## Crystals that contain aluminium: density, minimum optical phonon frequency and maximum zone-centre phonon frequency without LO shift

This table holds calculated density, minimum optical phonon frequency and maximum zone-centre phonon frequency without LO shift for 15 crystals that contain aluminium. The method was PET-MAD-S 1.6, and the program was UPET 0.3.1.

```
crystal	structure	density (g/cm³)	min. optical phonon at Γ (cm⁻¹)	max. phonon at Γ, no LO shift (cm⁻¹)
Al3Cu2Ir	Cmmm	8.45	13.8	340.0
MgZrAlIr	F-43m	8.28	128.4	329.7
Ga3AlN4	Cmmm	6.68	156.2	684.5
ScAlIn4N6	Cm	5.90	90.2	668.2
Ti3Al4Mo3	Amm2	5.65	116.3	514.9
AlInCdTe4	I-4	5.29	49.8	317.0
AlInTeC	R3m	5.18	76.6	701.4
Al2Pd	antifluorite	5.14	233.2	273.3
NaZn3Al	P6/mmm	4.74	69.3	320.3
Al3InN4	P-43m	4.51	206.9	705.3
Al2GaBAs4	P3m1	4.38	62.2	618.7
Al2CuAgS4	I-4	3.71	53.3	434.7
MgAl3B8	Pmmm	3.10	230.8	885.9
Al4AsP3	Pmm2	2.71	103.8	434.4
Li6Mg5Al	P3m1	1.31	77.9	330.7
```

Of all entries, Al3Cu2Ir has the highest density (8.45 g/cm³) and Li6Mg5Al the lowest (1.31 g/cm³). No clear link between density and maximum zone-centre phonon frequency without LO shift appears here. For AlInTeC and Al2Pd the densities are nearly equal, 5.18 g/cm³ and 5.14 g/cm³, while the maximum zone-centre phonon frequencies without LO shift differ clearly, 701.4 cm⁻¹ and 273.3 cm⁻¹.